This table gives calculated values of the minimum direct gaps for 13 crystals that contain magnesium, obtained with optB88-vdW in VASP 6.6.1. The structures used here come from an earlier relaxation with r2SCAN. Unlike the calculated properties, the mean atomic mass requires nothing beyond the formula.

```
crystal      structure  mean atomic mass (u)  minimum direct gap (eV)
Mg2Cd3Te5          R3m                102.38                     0.98
Y2MgO4          I4/mmm                 38.02                     3.18
Mg2ZnSe2S       Cmc2_1                 50.67                     2.46
MgZn3O4           Cmmm                 35.56                     1.47
MgCd4Te3Se2        R3m                101.47                     0.20
MgZn2Te3        Cmc2_1                 89.64                     1.43
Mg2PbSe2S       Cmc2_1                 74.30                     2.44
MgZnCd2Te4          Cm                103.11                     0.99
MgSiAs2          I-42d                 50.56                     1.27
MgZn2O3         Cmc2_1                 33.84                     1.53
MgZrTiO5        Cmc2_1                 30.42                     3.36
MgZnCd2Se4          Cm                 78.80                     0.95
MgCdTe2         Pmc2_1                 97.98                     1.42
```

As a rule, a larger minimum direct gap goes with a lower mean atomic mass, though not in every case. The tendency does not hold for Mg2ZnSe2S and MgZn3O4. The minimum direct gap of Mg2ZnSe2S, 2.46 eV, is larger than that of MgZn3O4, 1.47 eV, but its mean atomic mass, 50.67 u, is higher than the 35.56 u of MgZn3O4. MgZrTiO5 has the largest minimum direct gap in the table (3.36 eV). The smallest minimum direct gap is found for MgCd4Te3Se2 (0.20 eV).